**Table of density of states near the Fermi level and formation energy for crystals that contain sulfur**

The following table gives density of states near the Fermi level and formation energy for 19 crystals that contain sulfur. The values were obtained with r2SCAN+rVV10, as implemented in VASP 6.6.1.

```json
[
  {"crystal": "Al2Ge2S5", "structure": "P-3m1", "DOS within 0.2 eV of the Fermi level (states/eV per atom)": 0.1, "formation energy (eV/atom)": -0.751},
  {"crystal": "TiSnS4", "structure": "P2/m", "DOS within 0.2 eV of the Fermi level (states/eV per atom)": 0.1, "formation energy (eV/atom)": -1.011},
  {"crystal": "GeSeS", "structure": "P-3m1", "DOS within 0.2 eV of the Fermi level (states/eV per atom)": 0.1, "formation energy (eV/atom)": -0.242},
  {"crystal": "MgPbS2", "structure": "P-6m2", "DOS within 0.2 eV of the Fermi level (states/eV per atom)": 0.1, "formation energy (eV/atom)": -0.891},
  {"crystal": "GaGe2BiS5", "structure": "P3m1", "DOS within 0.2 eV of the Fermi level (states/eV per atom)": 0.2, "formation energy (eV/atom)": -0.380},
  {"crystal": "WSnS4", "structure": "P3m1", "DOS within 0.2 eV of the Fermi level (states/eV per atom)": 0.2, "formation energy (eV/atom)": -0.527},
  {"crystal": "MoSnS4", "structure": "P3m1", "DOS within 0.2 eV of the Fermi level (states/eV per atom)": 0.2, "formation energy (eV/atom)": -0.576},
  {"crystal": "WSnSe2S2", "structure": "P-3m1", "DOS within 0.2 eV of the Fermi level (states/eV per atom)": 0.2, "formation energy (eV/atom)": -0.405},
  {"crystal": "MoSnSe2S2", "structure": "Pm", "DOS within 0.2 eV of the Fermi level (states/eV per atom)": 0.3, "formation energy (eV/atom)": -0.394},
  {"crystal": "GeSb2S4", "structure": "R-3m", "DOS within 0.2 eV of the Fermi level (states/eV per atom)": 0.4, "formation energy (eV/atom)": -0.125},
  {"crystal": "LuS", "structure": "rock salt", "DOS within 0.2 eV of the Fermi level (states/eV per atom)": 0.4, "formation energy (eV/atom)": -2.165},
  {"crystal": "NbWS4", "structure": "P-6m2", "DOS within 0.2 eV of the Fermi level (states/eV per atom)": 0.4, "formation energy (eV/atom)": -1.080},
  {"crystal": "YS", "structure": "rock salt", "DOS within 0.2 eV of the Fermi level (states/eV per atom)": 0.4, "formation energy (eV/atom)": -2.363},
  {"crystal": "SnBiSbS4", "structure": "R3m", "DOS within 0.2 eV of the Fermi level (states/eV per atom)": 0.4, "formation energy (eV/atom)": -0.215},
  {"crystal": "ReMoTe3S", "structure": "P3m1", "DOS within 0.2 eV of the Fermi level (states/eV per atom)": 0.5, "formation energy (eV/atom)": -0.173},
  {"crystal": "TaCrSe2S2", "structure": "P3m1", "DOS within 0.2 eV of the Fermi level (states/eV per atom)": 0.5, "formation energy (eV/atom)": -0.776},
  {"crystal": "NbPtSe2S2", "structure": "C2/m", "DOS within 0.2 eV of the Fermi level (states/eV per atom)": 0.5, "formation energy (eV/atom)": -0.641},
  {"crystal": "LaS", "structure": "rock salt", "DOS within 0.2 eV of the Fermi level (states/eV per atom)": 0.5, "formation energy (eV/atom)": -2.519},
  {"crystal": "Ni2Bi2Se3S3", "structure": "R3", "DOS within 0.2 eV of the Fermi level (states/eV per atom)": 0.6, "formation energy (eV/atom)": -0.284}
]
```

In this set, LaS has the lowest formation energy, -2.519 eV/atom, and GeSb2S4 the highest, -0.125 eV/atom. In this table, the density of states near the Fermi level and the formation energy show no clear relation.